The table below lists Fermi velocity and density of states near the Fermi level for 6 crystals of space group Pmmm that contain silicon, calculated with PBE in SIESTA 5.4.2.

```
crystal  mean Fermi velocity (×10⁵ m/s)  DOS within 0.2 eV of the Fermi level (states/eV per atom)
ZrTaSi2                             5.7                                                      0.524
ZrTiSi2                             4.3                                                      0.533
TiPtSi2                             4.5                                                      0.562
NbPtSi2                             4.9                                                      0.582
Ti2SiGe                             3.6                                                      0.616
TiVSi2                              3.7                                                      0.701
```

Crystals with a higher Fermi velocity tend to have a lower density of states near the Fermi level, though not in every case. NbPtSi2 and ZrTiSi2 go against this tendency. NbPtSi2 has the higher Fermi velocity (4.9 ×10⁵ m/s against 4.3 ×10⁵ m/s), yet its density of states near the Fermi level is higher (0.582 states/eV per atom against 0.533 states/eV per atom). The density of states near the Fermi level is highest for TiVSi2, with 0.701 states/eV per atom, and lowest for ZrTaSi2, with 0.524 states/eV per atom.